I computed maximum shift of a host atom and defect formation energy for 8 point defects in crystals that contain germanium with SevenNet-0, using SevenNet. The results are in the table.

```
crystal    crystal structure                                             defect  max. shift of a host atom (Å)  defect formation energy (eV)
Ge                  P6_3/mmc                   F interstitial, cell of 49 atoms                          0.027                        -1.990
Si3Ge4                   R3m         Si vacancy (site 2 of 6), cell of 41 atoms                          0.255                         1.524
HfSi4GeN8                I-4                  Ge interstitial, cell of 29 atoms                          1.148                         4.744
Co4Si3Ge                  R3                Si-on-Ge antisite, cell of 32 atoms                          0.048                        -0.939
Si3Ge5Sn2               Imm2  Ge-on-Si antisite (site 1 of 2), cell of 30 atoms                          0.052                         0.033
Si9Ge                    R3m         Si vacancy (site 6 of 9), cell of 39 atoms                          0.224                         2.293
Y2SiGeO7                  Cm                Si-on-Ge antisite, cell of 55 atoms                          0.129                        -3.432
Mg2SiGeO6                 Cm                   F interstitial, cell of 31 atoms                          1.184                         0.104
```

A larger maximum shift of a host atom tends to go with a higher defect formation energy, though not in every case. The Si-on-Ge antisite in Y2SiGeO7 and the Si-on-Ge antisite in Co4Si3Ge go against this. The Si-on-Ge antisite in Y2SiGeO7 has the larger maximum shift of a host atom (0.129 Å against 0.048 Å), yet its defect formation energy is lower: -3.432 eV against -0.939 eV. The defect formation energy is highest for the Ge interstitial in HfSi4GeN8, with 4.744 eV, and lowest for the Si-on-Ge antisite in Y2SiGeO7, with -3.432 eV. All defects here are neutral. Their energies refer to exchange of atoms with the pure elements.